The table below lists the mean nearest-neighbour distance, ionisation energy and band gap of 9 films with (010) faces, all calculated with optB88-vdW in CP2K.

```
crystal,crystal structure,film,mean nearest-neighbour distance (Å),ionisation energy (eV),band gap (eV)
HfSnO4(010),–,"7 Å, O at the surface",2.0093,8.097,2.2
RbAuI3(010),C2/m,11.8 Å,2.8970,6.041,0.6
CsI3(010),Pnma,10.2 Å,3.2073,5.853,1.5
PtI2(010),P2_1/c,12.8 Å,2.6494,5.804,0.4
Al4SbAs2P(010),Cm,8.1 Å,2.4415,5.344,1.3
LaCO(010),C2/m,4.0 Å,1.9232,5.191,3.6
Sc2GeTe2Se2(010),Imm2,8.7 Å,2.6875,5.057,0.7
SnS(010),Pnma,8.0 Å,2.5818,5.055,1.1
Li2O(010),Pnma,4.6 Å,1.8401,3.939,2.2
```

The mean nearest-neighbour distance ranges from 1.8401 Å for Li2O(010) to 3.2073 Å for CsI3(010). Crystals with a larger mean nearest-neighbour distance mostly have a smaller band gap, although this is a tendency rather than a strict rule. A counterexample is found in CsI3(010) and PtI2(010): 3.2073 Å against 2.6494 Å in mean nearest-neighbour distance, so CsI3(010) has the larger mean nearest-neighbour distance, but 1.5 eV against 0.4 eV in band gap, so its band gap is larger.